Formation energy and minimum direct gap of crystals of three elements, calculated values

I computed the formation energy and minimum direct gap for 16 crystals of three elements with r2SCAN, using VASP, and collect the results in the following table. I obtained the mean atomic mass from the formula of each crystal, not from the calculations.

```
crystal   structure  formation energy (eV/atom)  minimum direct gap (eV)  mean atomic mass (u)
Sr3P2O8        R-3m                       -3.21                      6.6                    35
Si3GeO8          P1                       -2.68                      5.8                    24
CaCO3          Ama2                       -2.41                      5.6                    20
Sr3Zr2O7     I4/mmm                       -3.50                      4.0                    46
V2CdO6         C2/m                       -2.32                      2.9                    34
Mg4Se3S       P-6m2                       -1.47                      2.9                    46
Li6I3N        P-3m1                       -1.06                      2.7                    44
BaTiO3         P4mm                       -3.45                      2.6                    47
Na2HgI4       P-42m                       -1.08                      2.3                   108
Cs3AuS     P6_3/mmc                       -0.73                      2.1                   126
HgGeS          P3m1                       -0.14                      1.7                   102
Y2CdSe4      spinel                       -1.79                      1.1                    87
Pb7SeS6        C2/m                       -0.67                      0.7                   123
Rb2SnI6       Fm-3m                       -1.17                      0.4                   117
GaInTe2        I222                       -0.31                      0.3                   110
Y4Sb2S3       P-43m                       -1.27                      0.2                    77
```

In this table Sr3P2O8 has the largest minimum direct gap, 6.6 eV, and Y4Sb2S3 the smallest, 0.2 eV. Crystals with a larger minimum direct gap mostly have a lower mean atomic mass. The tendency does not hold for Cs3AuS and Y4Sb2S3: although the minimum direct gap of Cs3AuS (2.1 eV) is larger than that of Y4Sb2S3 (0.2 eV), the mean atomic mass of Cs3AuS (126 u) is higher than that of Y4Sb2S3 (77 u).